# Table of ionisation energy, minimum direct gap and electron affinity for films that contain oxygen

For 9 films that contain oxygen, the ionisation energy, minimum direct gap and electron affinity were calculated in VASP with rev-vdW-DF2, and the table collects the results. The structures had been relaxed beforehand with PBEsol.

| crystal | crystal structure | film | ionisation energy (eV) | minimum direct gap (eV) | electron affinity (eV) |
|---|---|---|---|---|---|
| CsCuO(100) | Cmcm | 11.8 Å | 2.457 | 0.5 | 1.91 |
| Al2O3(0001) | R-3c | 13.0 Å | 6.881 | 4.7 | 2.13 |
| HfO2(100) | P4_2/nmc | 5.3 Å | 4.863 | 2.4 | 2.51 |
| Sr2PdO3(001) | – | 13 Å, Sr at the surface | 3.127 | 0.5 | 2.80 |
| SrCaPdO3(001) | – | 13 Å, Ca at the surface | 3.892 | 0.5 | 3.40 |
| Ba2LaSbO6(010) | C2/m | 9.1 Å | 5.253 | 1.7 | 3.59 |
| HfTiO4(010) | P2_12_12 | 5.1 Å | 6.981 | 2.9 | 4.07 |
| Ga2O3(0001) | R-3c | 11.2 Å | 7.138 | 2.8 | 4.32 |
| TiO2(100) | P2_1/c | 4.7 Å | 7.864 | 2.5 | 5.50 |

Where the ionisation energy was higher, the minimum direct gap was usually larger too. TiO2(100) and Al2O3(0001) went against this. TiO2(100) had the higher ionisation energy, 7.864 eV against 6.881 eV, but its minimum direct gap, 2.5 eV, was smaller than the 4.7 eV of Al2O3(0001). A close match in ionisation energy between Al2O3(0001) and HfTiO4(010), 6.881 eV and 6.981 eV, did not carry over to the minimum direct gap, which was 4.7 eV and 2.9 eV.